Crystals of space group P1 that contain phosphorus: longitudinal speed of sound, estimated Vickers hardness, lattice parameter c and transverse speed of sound

The table lists the longitudinal speed of sound, estimated Vickers hardness, lattice parameter c and transverse speed of sound of 6 crystals of space group P1 that contain phosphorus, calculated with PET-MAD-S 1.6+D3(BJ) in UPET 0.3.1.

```
crystal	longitudinal speed of sound (km/s)	estimated Vickers hardness (GPa)	c (Å)	transverse speed of sound (km/s)
AlGa3In2AsP5	5.418	6.17	8.836	3.1
AlGa3In2As3P3	5.054	5.84	8.952	2.9
AlGa3In2As5P	4.732	5.49	9.061	2.7
Ga2In2Sb2AsP	4.185	4.55	7.285	2.3
Ga6In6Sb9AsP2	3.967	4.09	9.745	2.2
Ga6In6Sb9As2P	3.922	4.04	9.771	2.2
```

Among the listed crystals, the lattice parameter c is largest for Ga6In6Sb9As2P (9.771 Å) and smallest for Ga2In2Sb2AsP (7.285 Å). In general, the longitudinal speed of sound is lower where the lattice parameter c is larger. Compared with Ga2In2Sb2AsP, AlGa3In2As3P3 has a larger lattice parameter c (8.952 Å against 7.285 Å) and nevertheless a higher longitudinal speed of sound (5.054 km/s against 4.185 km/s).